Comparison of defect formation energy, maximum shift of a host atom and outward shift of the neighbours across point defects in crystals that contain tin

Listed below are the defect formation energy, maximum shift of a host atom and outward shift of the neighbours of 7 point defects in crystals that contain tin. None of the values is taken from experiment: each was calculated with PET-OMat-S, with UPET used for the runs.

| crystal | crystal structure | defect | defect formation energy (eV) | max. shift of a host atom (Å) | mean outward shift of neighbours (Å) |
|---|---|---|---|---|---|
| CdSiSnO5 | C2/c | Si vacancy, cell of 47 atoms | 11.9 | 0.89 | -0.07 |
| Si14GeSn | Amm2 | Si vacancy (site 7 of 7), cell of 31 atoms | 3.0 | 0.83 | 0.26 |
| Si3Ge2Sn | P3m1 | Si vacancy (next to 1 Si and 3 Sn), cell of 23 atoms | 1.4 | 0.79 | -0.28 |
| Si4Ge3Sn2C3 | P3m1 | Sn-on-Si antisite (site 1 of 4), cell of 36 atoms | 1.0 | 0.20 | 0.20 |
| Mg2SnPbSe4 | Pmm2 | Sn-on-Mg antisite (site 1 of 2), cell of 32 atoms | 1.6 | 0.18 | 0.13 |
| Ti5SnN6 | C2/m | Ti vacancy (site 3 of 3), cell of 23 atoms | 2.3 | 0.15 | 0.12 |
| Si4SnC5 | P3m1 | C vacancy (site 3 of 5), cell of 29 atoms | -0.6 | 0.14 | -0.07 |

If the crystals are compared pairwise, the one with the higher defect formation energy mostly also has the larger maximum shift of a host atom. Exceptions do occur. For the Ti vacancy in Ti5SnN6, a defect formation energy of 2.3 eV is found together with a maximum shift of a host atom of 0.15 Å, and for the Si vacancy in Si3Ge2Sn, a defect formation energy of 1.4 eV together with a maximum shift of a host atom of 0.79 Å. Thus the Ti vacancy in Ti5SnN6 has the higher defect formation energy, but its maximum shift of a host atom is smaller. The defect formation energy ranges from -0.6 eV for the C vacancy in Si4SnC5 to 11.9 eV for the Si vacancy in CdSiSnO5. The defects considered carry no charge, and the atoms added or removed are exchanged with the pure elements.